The table lists the maximum atomic spin moment and density of 6 crystals that contain tellurium, calculated with rVV10 in VASP 6.6.1.

| crystal | max. spin moment of an atom (μB) | density (g/cm³) |
|---|---|---|
| TiTeS (P-6m2) | 0.1 | 4.9 |
| Ti3ReTeS7 (P3m1) | 0.2 | 4.7 |
| TiCdSnTe4 (R3m) | 0.4 | 6.0 |
| Re2TeSeS2 (P3m1) | 0.4 | 8.4 |
| ReTe2 (CdI2 type) | 1.0 | 9.1 |
| VCrTe4 (P-3m1) | 2.7 | 6.3 |

The density ranges from 4.7 g/cm³ for Ti3ReTeS7 to 9.1 g/cm³ for ReTe2. The density and the maximum atomic spin moment tend to rise together: a higher density usually goes with a larger maximum atomic spin moment. Compared with Ti3ReTeS7, TiTeS has a higher density (4.9 g/cm³ against 4.7 g/cm³) but a smaller maximum atomic spin moment (0.1 μB against 0.2 μB), which runs against the trend.